For 10 crystals of space group Cm, the entropy at 298 K and bulk modulus were calculated with PBEsol, using VASP. The results are gathered in the table below.

| crystal | entropy at 298 K (J/(K·mol of atoms)) | bulk modulus (GPa) |
|---|---|---|
| B2PN | 8 | 229 |
| Ba2Mg4BiAs3 | 37 | 45 |
| CsRb3Pd2C4 | 37 | 34 |
| Ba2AlGaSi2H2 | 25 | 53 |
| Cd4Te3Se | 47 | 43 |
| CdHgS2 | 40 | 61 |
| Nb2AsP3 | 23 | 158 |
| Ca2Mg3CdSb4 | 38 | 43 |
| AlBN2 | 8 | 263 |
| ScGa3N4 | 17 | 172 |

On average, the entropy at 298 K is 11 J/(K·mol of atoms) for the 3 crystals that contain nitrogen and 35 J/(K·mol of atoms) for the rest. The bulk modulus and the entropy at 298 K tend to move in opposite directions: where the bulk modulus is higher, the entropy at 298 K is mostly lower. We should not read too much into this tendency. For CdHgS2 the bulk modulus is 61 GPa and for CsRb3Pd2C4 it is 34 GPa, so CdHgS2 has the higher bulk modulus. Its entropy at 298 K, however, is higher, at 40 J/(K·mol of atoms) against 37 J/(K·mol of atoms).